**Table of maximum instantaneous d-shell moment and quasiparticle mass enhancement for crystals that contain carbon**

The maximum instantaneous d-shell moment and quasiparticle mass enhancement in this table rest on calculations with PBEsol+DMFT in w2dynamics 1.1.5 on the bands of Quantum ESPRESSO 7.5 and cover 9 crystals that contain carbon. The calculations use crystal structures relaxed beforehand with another method, r2SCAN. The DMFT results are for the paramagnetic state at 600 K. The mean atomic mass does not come from the calculations. It follows from the formula.

| crystal | mean atomic mass (u) | max. instantaneous moment of a d shell (μB) | mass enhancement |
|---|---|---|---|
| V2AlC (R-3m) | 35.22 | 1.8 | 1.25 |
| Mo2C (CdI2 type) | 67.97 | 1.7 | 1.11 |
| HfTaMoC3 (Imm2) | 81.90 | 1.7 | 1.07 |
| ZrMo2CN2 (Imm2) | 53.86 | 1.7 | 1.16 |
| Nb2V2CN3 (P3m1) | 42.72 | 1.7 | 1.21 |
| Nb2C (Pnnm) | 65.94 | 1.7 | 1.07 |
| Ti3SnC (Pm-3m) | 54.86 | 1.6 | 1.29 |
| Ta2NbCN2 (Pm) | 82.47 | 1.6 | 1.02 |
| Ti2GaC (R-3m) | 44.37 | 1.5 | 1.10 |

The quasiparticle mass enhancement and the mean atomic mass mostly run in opposite directions: a larger quasiparticle mass enhancement usually comes with a lower mean atomic mass. Against the trend, the mean atomic mass of Ti3SnC is higher than that of Nb2V2CN3, 54.86 u against 42.72 u, although its quasiparticle mass enhancement is larger, 1.29 against 1.21. The quasiparticle mass enhancement hardly differs between Mo2C and Ti2GaC, at 1.11 and 1.10, while the mean atomic mass differs clearly, at 67.97 u and 44.37 u.

The calculations leave open whether all of these crystals can be made, and some of them exist only on paper.